## Crystals of three elements: calculated longitudinal speed of sound and heat capacity at 300 K

The longitudinal speed of sound and heat capacity at 300 K of 13 crystals of three elements were obtained from LDA calculations performed with VASP 6.6.1 and are collected in the table.

```json
[
  {"crystal": "B2AsN", "structure": "P-4m2", "longitudinal speed of sound (km/s)": 9.653, "isobaric heat capacity at 300 K (J/(K·mol of atoms))": 14.75},
  {"crystal": "ZnBeSe2", "structure": "P-4m2", "longitudinal speed of sound (km/s)": 5.100, "isobaric heat capacity at 300 K (J/(K·mol of atoms))": 21.89},
  {"crystal": "Pb4TeSe3", "structure": "Pm-3m", "longitudinal speed of sound (km/s)": 3.401, "isobaric heat capacity at 300 K (J/(K·mol of atoms))": 25.56},
  {"crystal": "LiMgN", "structure": "half-Heusler", "longitudinal speed of sound (km/s)": 9.658, "isobaric heat capacity at 300 K (J/(K·mol of atoms))": 18.00},
  {"crystal": "K2HCl", "structure": "P4/mmm", "longitudinal speed of sound (km/s)": 4.491, "isobaric heat capacity at 300 K (J/(K·mol of atoms))": 23.08},
  {"crystal": "Mg8SiGe3", "structure": "Pm-3m", "longitudinal speed of sound (km/s)": 6.325, "isobaric heat capacity at 300 K (J/(K·mol of atoms))": 23.30},
  {"crystal": "LiAlAu2", "structure": "Heusler", "longitudinal speed of sound (km/s)": 3.818, "isobaric heat capacity at 300 K (J/(K·mol of atoms))": 23.62},
  {"crystal": "HfTiH4", "structure": "P4/mmm", "longitudinal speed of sound (km/s)": 4.968, "isobaric heat capacity at 300 K (J/(K·mol of atoms))": 9.48},
  {"crystal": "ScAl3N4", "structure": "Pm-3m", "longitudinal speed of sound (km/s)": 11.216, "isobaric heat capacity at 300 K (J/(K·mol of atoms))": 17.72},
  {"crystal": "Al2PN", "structure": "P-4m2", "longitudinal speed of sound (km/s)": 8.627, "isobaric heat capacity at 300 K (J/(K·mol of atoms))": 18.86},
  {"crystal": "Cd3HgSe4", "structure": "P-43m", "longitudinal speed of sound (km/s)": 3.499, "isobaric heat capacity at 300 K (J/(K·mol of atoms))": 24.06},
  {"crystal": "ZnBe3Se4", "structure": "P-43m", "longitudinal speed of sound (km/s)": 5.487, "isobaric heat capacity at 300 K (J/(K·mol of atoms))": 20.85},
  {"crystal": "ZrPtSi", "structure": "half-Heusler", "longitudinal speed of sound (km/s)": 5.320, "isobaric heat capacity at 300 K (J/(K·mol of atoms))": 22.99}
]
```

The longitudinal speed of sound ranges from 3.401 km/s for Pb4TeSe3 to 11.216 km/s for ScAl3N4. Crystals with a higher longitudinal speed of sound tend to have a lower heat capacity at 300 K. Mg8SiGe3 goes against this: its longitudinal speed of sound is higher than that of HfTiH4 (6.325 km/s against 4.968 km/s), yet its heat capacity at 300 K is higher (23.30 J/(K·mol of atoms) against 9.48 J/(K·mol of atoms)). The 4 crystals that contain nitrogen have a mean longitudinal speed of sound of 9.788 km/s, while the mean for the others is 4.712 km/s.